Using PBEsol as implemented in GPAW 26.7.0, the formation energy and density of states near the Fermi level were computed for 12 crystals that contain silicon. The table summarizes these values. The mean atomic mass is not a result of the calculations. It follows directly from the chemical formula.

```
crystal           mean atomic mass (u)  formation energy (eV/atom)  DOS within 0.2 eV of the Fermi level (states/eV per atom)
FeSi (rock salt)                    42                        0.21                                                      1.417
NbV2NiSi4 (Pmm2)                    46                       −0.40                                                      0.482
NiPdSi4 (R-3m)                      46                       −0.34                                                      0.339
W2Si3C5 (P3m1)                      51                        0.21                                                      0.352
TiPtSi4 (R-3m)                      59                       −0.41                                                      0.353
ZrTaV2Si4 (Pmmm)                    61                       −0.36                                                      0.622
Zr2SiGe (Pmn2_1)                    71                       −0.96                                                      0.245
HfNbSiC (R3m)                       78                       −0.62                                                      0.651
BaSi (Cmcm)                         83                       −0.48                                                      0.338
Pd6Si2Ge (P-62m)                    85                       −0.67                                                      0.198
Pd4SiGe (P-6m2)                     88                       −0.50                                                      0.481
Hf3PtSi4 (Pm)                      105                       −0.67                                                      0.347
```

Of the crystals listed, 3 contain germanium. Their mean formation energy is −0.71 eV/atom, while the mean for all others is −0.32 eV/atom. A higher formation energy usually goes together with a lower mean atomic mass in this table. A case that does not fit is that of Pd4SiGe and Zr2SiGe. The formation energy is −0.50 eV/atom for Pd4SiGe and −0.96 eV/atom for Zr2SiGe, and the mean atomic mass is 88 u and 71 u, so the crystal with the higher formation energy here has the higher mean atomic mass.